## Band gaps of crystals that contain rubidium

We calculated the band gaps of 8 crystals that contain rubidium with LDA. The runs were done in FLEUR. The table shows the results. All structures had been relaxed with PBEsol first. That is a different method from the one used here. The calculations do not give the mean atomic mass. The formula does.

```
crystal,band gap (eV),mean atomic mass (u)
RbZn4As3 (P4/mmm),0.00,71
Rb2DyCuCl6 (Fm-3m),0.00,61
RbLaSi4 (Pmmm),0.00,56
RbBiO3 (cubic perovskite),0.00,68
Rb2Ni3S4 (Fmmm),0.67,53
Rb2PtS2 (Immm),1.10,86
Rb2Te (antifluorite),1.71,100
RbLaSe2 (R-3m),2.12,96
```

Crystals with a higher mean atomic mass mostly have a larger band gap. The tendency does not hold for RbZn4As3 and Rb2Ni3S4. The mean atomic mass of RbZn4As3 is higher (71 u, against 53 u for Rb2Ni3S4). Its band gap is smaller (0.00 eV, against 0.67 eV).